In the table that follows, each of 6 crystals of space group I-4m2 that contain phosphorus is listed with its elastic constant C44 and lattice parameter a, as calculated in SIESTA 5.4.2 with LDA.

```
crystal,C44 (GPa),a (Å)
Ga3As2P,61,3.937
Al3As2P,56,3.949
BaNiAgP2,53,4.105
AlIn2P3,49,4.045
In3As2P,39,4.242
AlIn2Sb2P,37,4.346
```

The lattice parameter a is largest for AlIn2Sb2P, at 4.346 Å, and smallest for Ga3As2P, at 3.937 Å. There is a general tendency for the lattice parameter a to be smaller in crystals whose elastic constant C44 is higher, even if not every pair follows it.

BaNiAgP2 and AlIn2P3 go against this tendency. BaNiAgP2 has the higher elastic constant C44 (53 GPa against 49 GPa), yet its lattice parameter a is larger: 4.105 Å against 4.045 Å. Averaging the lattice parameter a over the 3 crystals that contain indium gives 4.211 Å, compared with 3.997 Å for the rest.